Crystals that contain iodine and their calculated density and volume per atom

For 13 crystals that contain iodine, the density and volume per atom were calculated with PBE, using VASP 6.6.1, and are collected in the table that follows. Unlike the other columns, the mean atomic mass is not calculated but obtained from the formula of each crystal.

```
crystal	structure	mean atomic mass (u)	density (g/cm³)	volume per atom (Å³)
Ta3I	Cu3Au type	167	14.3	19.45
W2I	P6/mmm	165	13.7	19.92
Sm4TaI	P4/mmm	152	7.4	33.98
Sr2ScI5	P4/mmm	107	4.9	35.96
Cd3I2	P-3m1	118	4.6	42.52
CuI	P1	95	4.4	35.58
AgSn2SeI3	P-6m2	115	4.0	47.22
NaI2	fluorite	92	3.9	38.89
NaI	Imm2	75	3.6	34.60
Ga3I2	R-3c	93	3.5	44.07
Na2IF	R-3m	48	3.4	23.15
NaCaI3	cubic perovskite	89	3.2	46.41
Cs4I	Pm-3m	132	2.3	96.16
```

On the whole, crystals with a higher density also have a higher mean atomic mass. The tendency does not hold in every case. Compare NaI2 and Cs4I: the former has the higher density (3.9 g/cm³ against 2.3 g/cm³), but its mean atomic mass is lower (92 u against 132 u). Cs4I is the less dense of the two, although its atoms are heavier. The reason is that they take up more room: the volume per atom is 96.16 Å³ for Cs4I against 38.89 Å³ for NaI2. Since density is the mean atomic mass divided by the volume per atom, this accounts fully for the difference. The density is highest for Ta3I, which reaches 14.3 g/cm³, and lowest for Cs4I, which has 2.3 g/cm³.